The following table contains calculated values of band gap, ionisation energy and electron affinity for 10 sheets that contain sulfur. The calculations were carried out in VASP with HSEsol. Before these calculations, the crystal structures had been relaxed with PBE+D3(BJ).

```
crystal	form	band gap (eV)	ionisation energy (eV)	electron affinity (eV)
HfTiS4	single layer	1.1	6.5	5.4
In2S3	parallel, S over S	1.7	7.5	5.8
ZrHfS4	2 layers	1.7	6.9	5.2
WMoS4	2 layers	1.8	5.8	4.0
ZrS2	single layer	1.8	7.0	5.1
TaReS4	single layer	1.9	6.6	4.7
WS2	turned 180°, S over W	1.9	5.7	3.8
MoS2	turned 180°, S over S	2.2	6.2	4.0
SnS2	parallel, S over S	2.2	7.4	5.1
Al2SeS	parallel, Se over Al	2.4	6.4	4.0
```

The smallest electron affinity in this set, 3.8 eV, belongs to WS2, and the largest electron affinity, 5.8 eV, belongs to In2S3. When the crystals are compared in pairs, the one with the higher ionisation energy usually also has the larger electron affinity. The trend does not hold everywhere. Compared with HfTiS4, ZrS2 has a higher ionisation energy (7.0 eV against 6.5 eV), but its electron affinity is smaller (5.1 eV against 5.4 eV).